For each of 14 crystals of three elements, the workflow calculated the elastic constant C44, elastic constant C33, transverse speed of sound and bulk modulus with r2SCAN+D3(BJ)-ATM, using the unnamed code. The results are collected in the following table.

```
crystal	C44 (GPa)	C33 (GPa)	transverse speed of sound (km/s)	bulk modulus (GPa)
Au2BrF (I4_1md)	4.10	56.7	0.8	25.22
La3Te2S (I4/mmm)	17.52	122.2	2.2	63.31
Al3Sb2As (P3m1)	28.07	134.9	2.9	62.26
Al2SbAs (P3m1)	33.12	133.7	3.1	65.46
In2SbP (P-4m2)	33.47	80.7	2.2	55.91
Ga2SbAs (P3m1)	35.11	130.1	2.6	62.28
Al3AsP2 (P3m1)	43.59	173.6	4.2	87.47
ScInN2 (P3m1)	53.70	162.3	3.1	144.52
GaAlAs2 (P-4m2)	59.62	118.9	3.2	76.40
ScInO3 (R3c)	77.82	245.8	3.7	185.08
TiAl2Ag (P4/mmm)	86.69	141.6	3.2	120.59
ScAlO3 (R3c)	111.44	264.3	5.2	198.04
Ge3Sn3N8 (R-3m)	127.57	467.2	4.5	213.60
TaNbN2 (P-6m2)	224.48	690.2	4.4	352.27
```

Across the table, crystals with a higher elastic constant C33 mostly have a higher bulk modulus as well, although the link is not strict. The comparison between Al3Sb2As and GaAlAs2 departs from this pattern, since Al3Sb2As has the higher elastic constant C33, 134.9 GPa against 118.9 GPa, while its bulk modulus is lower, 62.26 GPa against 76.40 GPa. The highest bulk modulus in this set belongs to TaNbN2 (352.27 GPa), and the lowest bulk modulus belongs to Au2BrF (25.22 GPa). If the crystals that contain nitrogen are taken separately, their 3 values of bulk modulus average 236.80 GPa, whereas the others average 91.09 GPa.